## Computed mean nearest-neighbour distance and density for crystals of space group I4/m

Calculations with SevenNet-0+D3(BJ) in SevenNet 0.13.0 provided the mean nearest-neighbour distance and density of 9 crystals of space group I4/m, which are listed in the table below.

```
crystal    mean nearest-neighbour distance (Å)  density (g/cm³)
ZrTiPb2O6                                2.124             8.11
Ba2NbBiO6                                2.205             6.98
Sr2TiPbO6                                2.112             6.55
Sr2HfTiO6                                2.111             6.44
Sr2NiTeO6                                2.083             6.06
Sr2ZrSnO6                                2.183             5.79
Sr2NiSeO6                                2.012             5.78
BiF5                                     2.036             5.29
AsF5                                     1.765             3.38
```

The table shows a tendency for the mean nearest-neighbour distance to be larger in crystals whose density is higher. The trend does not hold for Sr2TiPbO6 and Sr2ZrSnO6. Although the density of Sr2TiPbO6 is higher, at 6.55 g/cm³ compared with 5.79 g/cm³, its mean nearest-neighbour distance is smaller: 2.112 Å against 2.183 Å. Of all entries, Ba2NbBiO6 shows the largest mean nearest-neighbour distance and AsF5 the smallest, with values of 2.205 Å and 1.765 Å.